### A table of volume per atom, transverse speed of sound and shear modulus for crystals that contain gallium

For this exercise we take 6 crystals that contain gallium and tabulate their volume per atom, transverse speed of sound and shear modulus, values that were calculated with PBE using SIESTA. Only the mean atomic mass does not stem from the calculations, since the formula already determines it.

| crystal | volume per atom (Å³) | transverse speed of sound (km/s) | shear modulus (GPa) | mean atomic mass (u) |
|---|---|---|---|---|
| Ga2HgSe4 (I-4) | 27.43 | 1.7 | 16.89 | 94 |
| Ga2HgS4 (I-4) | 23.85 | 2.1 | 21.22 | 67 |
| GaN (rock salt) | 9.88 | 4.5 | 142.33 | 42 |
| Na6ZnGa2 (R-3m) | 27.04 | 1.7 | 7.06 | 38 |
| ScGaO3 (R32) | 11.12 | 4.0 | 77.57 | 33 |
| GaF3 (R-3c) | 12.12 | 3.2 | 43.26 | 32 |

The shear modulus ranges from 7.06 GPa for Na6ZnGa2 up to 142.33 GPa for GaN. If we order the crystals by transverse speed of sound, the shear modulus mostly increases along the list, so a higher transverse speed of sound tends to come with a higher shear modulus.